**Results: formation energy, band gap, effective electron mass and effective hole mass for crystals of space group R3m that contain phosphorus**

Below are the formation energy, band gap, effective electron mass and effective hole mass for 10 crystals of space group R3m that contain phosphorus. All values are my own calculations, done with PBEsol in Quantum ESPRESSO.

```
crystal      formation energy (eV/atom)  band gap (eV)  electron mass (mₑ)  hole mass (mₑ)
AlIn6As2P5                       −0.230           0.32               0.038           0.101
Ga4As3P                          −0.328           0.66               0.047           0.103
Al3In4As4P3                      −0.305           0.42               0.054           0.141
Ga4InP5                          −0.344           1.10               0.134           0.249
AlGa6As4P3                       −0.359           0.93               0.151           0.165
B4Sb2AsP                          0.184           0.44               0.317           0.235
Al3GaAs2P2                       −0.464           1.16               0.326           0.215
Al4GaAs2P3                       −0.489           0.98               0.334           0.263
B12SbP                           −0.109           2.55               0.343           0.652
AlGa4P5                          −0.440           1.44               0.382           0.230
```

I get the largest effective electron mass for AlGa4P5, at 0.382 mₑ, and the smallest effective electron mass for AlIn6As2P5, at 0.038 mₑ. As a rule in this table, a larger effective electron mass goes together with a larger band gap. B4Sb2AsP and Ga4InP5 go against this. B4Sb2AsP has the larger effective electron mass of the two, 0.317 mₑ compared with 0.134 mₑ, but its band gap, 0.44 eV, is smaller than the 1.10 eV of Ga4InP5. I split the table: the 3 crystals that contain indium average 0.075 mₑ in effective electron mass, the remaining ones 0.271 mₑ.